Listed below are the mean nearest-neighbour distance, surface energy, work function and band gap of 11 films with (100) faces that contain tellurium. All values were obtained from calculations with r2SCAN in the unnamed plane-wave code.

```
crystal         crystal structure    film  mean nearest-neighbour distance (Å)  surface energy (J/m²)  work function (eV)  band gap (eV)
Cu3SbTe4(100)               I-42m   9.0 Å                                2.559                  0.489                5.07          0.000
LaScTe(100)                P4/nmm   6.7 Å                                3.119                  0.876                3.07          0.000
Sc5GeTe4(100)                I4/m  18.2 Å                                2.759                  0.798                3.20          0.000
ZrGeTe(100)                P4/nmm   9.6 Å                                2.835                  1.262                4.40          0.000
La4InTe3(100)              I4/mmm  12.8 Å                                3.194                  0.516                3.09          0.000
La2SbTe3(100)              P4/nmm  11.1 Å                                3.180                  0.751                4.75          0.000
Cu2SiTe3(100)                Imm2   8.4 Å                                2.516                  0.307                4.92          0.000
Cu2GeTeS2(100)               Imm2   5.9 Å                                2.287                  0.405                5.39          0.000
Cu2SnTe3(100)                Imm2   8.6 Å                                2.569                  0.357                5.12          0.000
In3SbTe2(100)                Immm   6.5 Å                                2.968                  0.465                4.39          0.000
ThSbTe(100)                P4/nmm   6.6 Å                                3.143                  0.838                3.65          0.000
```

As a rule, the crystals with the higher surface energy are those with the smaller work function. This does not hold for ZrGeTe(100) and La4InTe3(100). The surface energy of ZrGeTe(100) is higher (1.262 J/m² against 0.516 J/m²), but its work function is larger (4.40 eV against 3.09 eV). The lowest surface energy is obtained for Cu2SiTe3(100), with 0.307 J/m², and the highest for ZrGeTe(100), with 1.262 J/m².